Crystals that contain lithium: calculated band gaps

Calculations with PBEsol+U in VASP provided the band gaps of the 8 crystals that contain lithium listed here. The structures used here had been relaxed with r2SCAN in a previous step. The mean atomic mass is derived from the composition and does not depend on the calculations.

| crystal | structure | band gap (eV) | mean atomic mass (u) |
|---|---|---|---|
| Li2NiO2 | Immm | 2.579 | 20.91 |
| Li2MgSnS4 | Pc | 2.523 | 35.64 |
| LiLaTa2O7 | I-4m2 | 2.220 | 56.34 |
| Li2AlInTe4 | I-4 | 1.783 | 83.26 |
| LiLaNb2O7 | I-4m2 | 1.486 | 40.33 |
| Li2PdO2 | Immm | 1.131 | 30.46 |
| LiLaV2O7 | I-4m2 | 0.834 | 32.70 |
| LiLaSb2O7 | I-4m2 | 0.203 | 45.58 |

In this table, the mean atomic mass and the band gap show no clear relation. In this set, LiLaSb2O7 has the smallest band gap, 0.203 eV, and Li2NiO2 the largest, 2.579 eV.

The mean band gap is 1.186 eV for the 4 crystals that contain lanthanum and 2.004 eV for all others. The series LiLaV2O7 0.834 eV, LiLaNb2O7 1.486 eV, LiLaTa2O7 2.220 eV differs in one element only, taken down its group, and the band gap increases throughout.